For 11 point defects in crystals that contain cadmium, the maximum gap near the Fermi level, distance to the site's neighbours and change in volume per atom were calculated with VASP 6.6.1 at the PBEsol level and are given in the table.

| crystal | crystal structure | defect | max. gap near the Fermi level (eV) | mean distance to neighbours (Å) | change in volume (%) |
|---|---|---|---|---|---|
| Zn3Cd2Te5 | I-4m2 | 20% I | 0.4 | 2.98 | 5.9 |
| CdSO4 | Pmn2_1 | P-doped, cell of 24 atoms | 1.0 | 2.11 | 7.1 |
| Cd2SeS | P3m1 | Zn-doped, cell of 36 atoms | 0.7 | 2.40 | −1.3 |
| ZnCd3Se2S2 | Pm | 8.33% In, +1.2% biaxial strain in the (001) plane | 0.6 | 2.63 | 0.5 |
| HfCdO3 | R3c | In-doped, cell of 30 atoms | 2.3 | 2.16 | 1.0 |
| Cd4Te3Se | R3m | Ag-doped, cell of 32 atoms | 0.5 | 2.68 | −0.9 |
| Be3CdO4 | Pm | In-doped, cell of 32 atoms | 1.3 | 2.18 | 1.1 |
| CdP2 | Pna2_1 | Ge-doped, cell of 24 atoms | 0.9 | 2.31 | 1.3 |
| Cd3HgS4 | Amm2 | Ga-doped, cell of 32 atoms | 0.6 | 2.32 | −0.6 |
| Zn2CdHgS4 | R3m | 25% P | 0.3 | 2.39 | −0.8 |
| ZnCdTe2 | P3m1 | 5.56% As | 0.7 | 2.46 | −1.6 |

The maximum gap near the Fermi level ranges from 0.3 eV for Zn2CdHgS4 with 25% P to 2.3 eV for In-doped HfCdO3. There is a tendency for the maximum gap near the Fermi level to be smaller in crystals whose distance to the site's neighbours is larger. The trend is broken by ZnCd3Se2S2 with 8.33% In and Zn2CdHgS4 with 25% P. With 2.63 Å, ZnCd3Se2S2 with 8.33% In has a larger distance to the site's neighbours than Zn2CdHgS4 with 25% P with 2.39 Å, but the maximum gap near the Fermi level of ZnCd3Se2S2 with 8.33% In (0.6 eV) is larger than that of Zn2CdHgS4 with 25% P (0.3 eV). Averaged over the 3 crystals that contain oxygen, the maximum gap near the Fermi level is 1.5 eV, compared with 0.6 eV for the remaining crystals. The distance to the site's neighbours of In-doped HfCdO3 is 2.16 Å and that of In-doped Be3CdO4 is 2.18 Å, almost equal. Their maximum gaps near the Fermi level differ clearly, 2.3 eV against 1.3 eV.